Crystals that contain titanium: mean nearest-neighbour distance, density and formation energy

For 17 crystals that contain titanium I have computed the mean nearest-neighbour distance, density and formation energy with LDA, using CP2K. The results are collected in the table below. I have included the mean atomic mass for reference. It is taken from the formula, not computed.

```
crystal             structure  mean nearest-neighbour distance (Å)  density (g/cm³)  mean atomic mass (u)  formation energy (eV/atom)
TiO2                 fluorite                                 2.05            4.996                    27                       −3.19
TiSnO4                 I4_1md                                 1.95            5.840                    38                       −2.58
PbTiO3       cubic perovskite                                 2.10            8.592                    61                       −2.57
TiBrO                    Pmmn                                 2.17            4.709                    48                       −2.54
Ti2CO                    R-3m                                 2.09            5.408                    31                       −2.04
ZrTi2O                   Cmmm                                 2.11            6.025                    51                       −1.68
ZrTiSe2S2               P-3m1                                 2.52            4.865                    60                       −1.47
ZrTiSe4                  P2/m                                 2.56            5.761                    76                       −1.27
TiP                   WC type                                 2.48            4.379                    39                       −1.10
TiSnTeS3                 P3m1                                 2.52            4.945                    65                       −0.82
Ti4AlGaC2               P-6m2                                 2.26            4.944                    39                       −0.82
TiSnSe4                 P-3m1                                 2.61            5.927                    80                       −0.71
TiSi2                    Fddd                                 2.51            4.254                    35                       −0.62
Sc6TiTe2                P-62m                                 2.83            4.890                    64                       −0.61
Ti2As3P2Br3                Cm                                 2.36            4.863                    62                       −0.58
Ti4Si3Ge                 P2/m                                 2.57            5.084                    44                       −0.58
Ti2SiGe                  Pmmm                                 2.58            5.619                    49                       −0.55
```

The formation energy ranges from −3.19 eV/atom for TiO2 to −0.55 eV/atom for Ti2SiGe. A larger mean nearest-neighbour distance goes, in most cases, with a higher formation energy.

A counterexample: ZrTiSe4 (mean nearest-neighbour distance 2.56 Å, formation energy −1.27 eV/atom) and Ti2As3P2Br3 (mean nearest-neighbour distance 2.36 Å, formation energy −0.58 eV/atom). The mean nearest-neighbour distance of ZrTiSe4 is larger, yet its formation energy is lower. The mean formation energy is −2.43 eV/atom for the 6 crystals that contain oxygen and −0.83 eV/atom for all the others.